**Table of shear modulus and formation energy for crystals that contain niobium**

Listed below are 15 crystals that contain niobium with their shear modulus and formation energy. The values were calculated in SevenNet 0.13.0 at the SevenNet-l3i5 level.

| crystal | structure | shear modulus (GPa) | formation energy (eV/atom) |
|---|---|---|---|
| Sr3MgNb2O9 | P-3m1 | 64.68 | -2.86 |
| TaNb3O8 | P2/m | 72.31 | -2.46 |
| NbGaO4 | P2/c | 62.17 | -2.24 |
| HfNbPb2O6 | R3m | 51.45 | -2.22 |
| Ba4NbSbS8 | C2/m | 17.53 | -1.46 |
| TiNbN2 | P-6m2 | 121.30 | -1.36 |
| Cs3NbO8 | I-42m | 7.43 | -1.35 |
| Nb4AsP3 | C2 | 96.67 | -0.93 |
| Nb7CrN8 | P-3m1 | 128.77 | -0.80 |
| TiTaNbC3 | Imm2 | 178.90 | -0.74 |
| HfTa3NbC5 | I4mm | 161.73 | -0.70 |
| ScNbC2 | R-3m | 148.88 | -0.63 |
| HfTiNbVSi8 | Amm2 | 60.95 | -0.50 |
| TaNb5Al4Mo6 | C2 | 73.41 | -0.24 |
| NbCo3Cu3Ru | P-4m2 | 46.66 | 0.14 |

No crystal in the table had a formation energy above that of NbCo3Cu3Ru, which was 0.14 eV/atom, or below that of Sr3MgNb2O9, which was -2.86 eV/atom. The formation energy and the shear modulus appeared unrelated across the table. A mean formation energy of -2.23 eV/atom was found for the 5 crystals that contain oxygen, compared with -0.72 eV/atom for the remaining ones. TiNbN2 and Cs3NbO8 had nearly the same formation energy, -1.36 eV/atom and -1.35 eV/atom, but clearly different shear moduli, 121.30 GPa and 7.43 GPa.